We calculated the band gap, electron affinity and ionisation energy of 11 films that contain sulfur with PBE+D3, using CP2K. The results are given in the table. All structures were first relaxed with PBEsol.

| crystal | crystal structure | film | band gap (eV) | electron affinity (eV) | ionisation energy (eV) |
|---|---|---|---|---|---|
| KHS(010) | P2_1/m | 9.7 Å | 3.2 | 1.752 | 4.913 |
| KCu3S2(100) | C2/m | 13.2 Å | 0.3 | 3.095 | 3.349 |
| ZnS(11-20) | R3m | 7.6 Å | 2.8 | 3.256 | 6.010 |
| Zn2SeS(11-20) | P3m1 | 5.8 Å | 2.6 | 3.438 | 6.032 |
| Na3PS4(001) | I-43m | 6.9 Å | 2.6 | 3.453 | 6.052 |
| Zn3Cd2Te2S3(11-20) | R3m | 8.2 Å | 1.6 | 3.749 | 5.368 |
| Hg2SeS(11-20) | P3m1 | 4.3 Å | 1.6 | 3.956 | 5.540 |
| ZnHg2Te2S(010) | Imm2 | 6.6 Å | 0.6 | 4.030 | 4.629 |
| Mg2ZnS3(11-20) | P-3m1 | 5.4 Å | 0.2 | 4.373 | 4.588 |
| Li2Ga2Se3S(010) | Cm | 9.8 Å | 1.1 | 4.407 | 5.457 |
| CdSO4(100) | Pmn2_1 | 6.5 Å | 3.1 | 4.585 | 7.707 |

The ionisation energy is highest for CdSO4(100) and lowest for KCu3S2(100). Where the ionisation energy is higher, the band gap is usually larger too. For Zn2SeS(11-20) and KHS(010) the order is not as expected. Zn2SeS(11-20) has a higher ionisation energy (6.032 eV against 4.913 eV) and a smaller band gap (2.6 eV against 3.2 eV).